Computed distance to the site's neighbours and change in volume per atom of selected point defects in crystals that contain germanium

For 19 point defects in crystals that contain germanium, we calculated the distance to the site's neighbours and change in volume per atom with PET-OMAD-S, using UPET, and collect the results in the following table.

<table>
<tr><th>crystal</th><th>crystal structure</th><th>defect</th><th>mean distance to neighbours (Å)</th><th>change in volume (%)</th></tr>
<tr><td>Ge</td><td>R-3</td><td>3.12% Sn</td><td>2.6714</td><td>1.6</td></tr>
<tr><td>Si7Ge3Sn2</td><td>P3m1</td><td>Bi-doped, cell of 36 atoms</td><td>2.6519</td><td>0.7</td></tr>
<tr><td>SiGeO4</td><td>P2_1/c</td><td>25% In</td><td>2.0562</td><td>7.6</td></tr>
<tr><td>NaGe5</td><td>P-42_1m</td><td>10% In</td><td>2.9252</td><td>4.2</td></tr>
<tr><td>GeSn</td><td>zinc blende</td><td>Sb-doped, cell of 32 atoms</td><td>2.6890</td><td>0.5</td></tr>
<tr><td>WSiGe</td><td>I4mm</td><td>20% Sb</td><td>2.7451</td><td>3.3</td></tr>
<tr><td>Si3Ge</td><td>R3m</td><td>As-doped, cell of 28 atoms</td><td>2.4224</td><td>0.1</td></tr>
<tr><td>BeGeAs2</td><td>R3m</td><td>P-doped, cell of 28 atoms</td><td>2.3390</td><td>-1.0</td></tr>
<tr><td>GeO2</td><td>rutile</td><td>6.25% Pb</td><td>2.0961</td><td>2.9</td></tr>
<tr><td>TaSiGe</td><td>P3_212</td><td>16.7% Al</td><td>2.7460</td><td>0.9</td></tr>
<tr><td>W5Si6Ge4</td><td>Cm</td><td>Zn-doped, cell of 30 atoms</td><td>2.6483</td><td>-0.2</td></tr>
<tr><td>Si5Ge</td><td>C2/m</td><td>Sb-doped, cell of 36 atoms</td><td>2.5754</td><td>1.6</td></tr>
<tr><td>GeC</td><td>Imm2</td><td>Al-doped, cell of 30 atoms</td><td>1.9667</td><td>-1.9</td></tr>
<tr><td>Ge3Sn</td><td>P3m1</td><td>11.1% P</td><td>2.4196</td><td>-1.6</td></tr>
<tr><td>Si3Ge5</td><td>Cm</td><td>Al-doped, cell of 32 atoms</td><td>2.4503</td><td>0.6</td></tr>
<tr><td>CoGe</td><td>P2_13</td><td>Ga-doped, cell of 32 atoms</td><td>2.6299</td><td>0.0</td></tr>
<tr><td>Ge2SiN4</td><td>Pm</td><td>25% Sb</td><td>1.9912</td><td>3.3</td></tr>
<tr><td>Si2Ge3C</td><td>P3m1</td><td>8.33% Al</td><td>2.3672</td><td>0.3</td></tr>
<tr><td>SiGe</td><td>P-3m1</td><td>6.25% Ga, −1.2% biaxial strain in the (0001) plane</td><td>2.3694</td><td>0.3</td></tr>
</table>

In this table, the distance to the site's neighbours and the change in volume per atom show no clear relation to each other. Of all entries, NaGe5 with 10% In shows the largest distance to the site's neighbours, at 2.9252 Å, while Al-doped GeC shows the smallest distance to the site's neighbours, at 1.9667 Å. The distance to the site's neighbours hardly distinguishes Al-doped GeC (1.9667 Å) from Ge2SiN4 with 25% Sb (1.9912 Å), but the change in volume per atom does: -1.9 % against 3.3 %.